# Calculated work function and surface energy for films that contain tin

The table lists the work function and surface energy of 10 films that contain tin, calculated with PBEsol in VASP 6.6.1.

| crystal | crystal structure | film | work function (eV) | surface energy (J/m²) |
|---|---|---|---|---|
| NbCoSn(110) | half-Heusler | 8.3 Å | 4.4 | 2.337 |
| Mn2FeSn(100) | Ama2 | 6.3 Å | 4.5 | 1.911 |
| Pd3Sn(311) | Cu3Au type | 4.8 Å | 4.7 | 1.602 |
| HfSn2(0001) | P6_222 | 12.6 Å | 4.1 | 1.386 |
| CuAu3Sn4(100) | C2/m | 5.4 Å | 4.6 | 1.000 |
| FeSn2(101) | I4/mcm | 4.1 Å | 4.3 | 0.972 |
| Na2MgSn(10-10) | P6_3/mmc | 8.7 Å | 3.2 | 0.697 |
| AgAu2Sn(001) | Cmcm | 12.3 Å | 4.7 | 0.632 |
| Mg3Sn(0001) | P6_3/mmc | 13.0 Å | 3.7 | 0.565 |
| ZnSnSb2(11-20) | R3m | 6.7 Å | 4.9 | 0.521 |

NbCoSn(110) has the highest surface energy in the table, 2.337 J/m², and ZnSnSb2(11-20) the lowest, 0.521 J/m². In this table, no clear link between the work function and the surface energy can be seen.